### Crystals of space group Pmmm: formation energy, mean nearest-neighbour distance and density

We calculated the formation energy, mean nearest-neighbour distance and density of 16 crystals of space group Pmmm. The method was rev-vdW-DF2, and the program was VASP 6.6.1. Unlike the other columns, the mean atomic mass is not computed. It is fixed by the composition.

```
crystal,formation energy (eV/atom),mean nearest-neighbour distance (Å),mean atomic mass (u),density (g/cm³)
Ti2SiGe,-0.50,2.620,49,5.345
Pb8Se7S,-0.58,3.055,140,8.027
Cu2SeI2,-0.17,2.453,92,4.988
Ti2TaNbSi4,-0.43,2.576,60,6.603
InNiAu2,-0.07,2.860,142,14.207
ZnCdO2,-1.04,2.141,52,7.048
Cu2Br2O,-0.36,2.155,61,4.651
Pb2TeS,-0.50,3.045,144,7.826
Cu2SeBr2,-0.26,2.371,73,4.645
InAu2Pd,-0.27,2.898,154,14.555
Ru3Mo,0.07,2.680,100,11.736
HfTi2TaSi4,-0.43,2.614,71,7.564
Pb2TeSe,-0.48,3.121,155,8.090
Cu2TeBr2,-0.24,2.403,83,4.639
La2AlFeO6,-3.09,2.051,46,6.880
Cu2SBr2,-0.31,2.306,64,4.228
```

Of all crystals listed, Pb2TeSe has the largest mean nearest-neighbour distance (3.121 Å). La2AlFeO6 has the smallest mean nearest-neighbour distance (2.051 Å). In this table, mean atomic mass and mean nearest-neighbour distance mostly rise together. A few crystals may depart from this. Compare Cu2SeBr2 with Ti2SiGe. The mean atomic mass is 73 u for Cu2SeBr2 and 49 u for Ti2SiGe. The mean nearest-neighbour distance, however, is 2.371 Å for Cu2SeBr2 and 2.620 Å for Ti2SiGe, so that of Cu2SeBr2 is smaller. The mean nearest-neighbour distance grows steadily along Cu2SBr2 2.306 Å, Cu2SeBr2 2.371 Å, Cu2TeBr2 2.403 Å. Only one element changes, moving down a single group.

The calculations do not establish that each crystal can be made. Some of the crystals exist only on paper.